## Calculated mean nearest-neighbour distance, formation energy and effective electron mass of crystals that contain nitrogen

For 17 crystals that contain nitrogen I computed the mean nearest-neighbour distance, formation energy and effective electron mass with rev-vdW-DF2 in VASP. The table gives the results. Only the mean atomic mass is not a calculated quantity here, since it follows from the formula.

```
crystal,mean nearest-neighbour distance (Å),formation energy (eV/atom),mean atomic mass (u),electron mass (mₑ)
Cu2C2SN2O (Pm),1.42,-0.0672,28.4,1.06
GaB5P2N4 (Cm),1.58,-0.3570,20.1,0.89
B6AsN5 (R32),1.51,-0.7241,17.5,0.75
ScInN2 (R-3m),2.28,-0.9495,46.9,0.71
B2PN (Pmm2),1.56,-0.2848,16.7,0.67
InB5N6 (Cm),1.51,-0.8875,21.1,0.64
GaBN2 (Amm2),1.56,-0.6154,27.1,0.56
AlBN2 (Aem2),1.55,-1.1038,16.5,0.54
YGaBN3 (Cmcm),1.75,-0.6516,35.2,0.49
GaBN2 (P-62m),1.57,-0.6119,27.1,0.40
AlGaBN3 (Cmcm),1.66,-0.7140,24.9,0.38
LiBiNF (P3m1),2.09,-1.0811,62.2,0.30
AlGa2BN4 (P3m1),1.78,-0.5603,29.2,0.29
SnPbNF (Amm2),2.31,-0.5751,89.7,0.25
Y2GaBN4 (Pmm2),1.83,-0.7216,39.3,0.19
GaN (P-6m2),1.86,-0.2289,41.9,0.17
YGa4InN6 (P3m1),1.99,-0.5594,47.2,0.14
```

- The effective electron mass ranges from 0.14 mₑ for YGa4InN6 to 1.06 mₑ for Cu2C2SN2O.
- Broadly, the effective electron mass falls as the mean nearest-neighbour distance rises across the table, though not in every case.
- Compared with AlGaBN3, ScInN2 has a larger mean nearest-neighbour distance (2.28 Å against 1.66 Å) and still an effective electron mass that is larger (0.71 mₑ against 0.38 mₑ).
- With a mean nearest-neighbour distance of 2.28 Å for ScInN2 and 2.31 Å for SnPbNF, the two are close, yet the effective electron mass differs clearly: 0.71 mₑ against 0.25 mₑ.

The calculations say nothing about whether each of these crystals can actually be made. Some are known only on paper.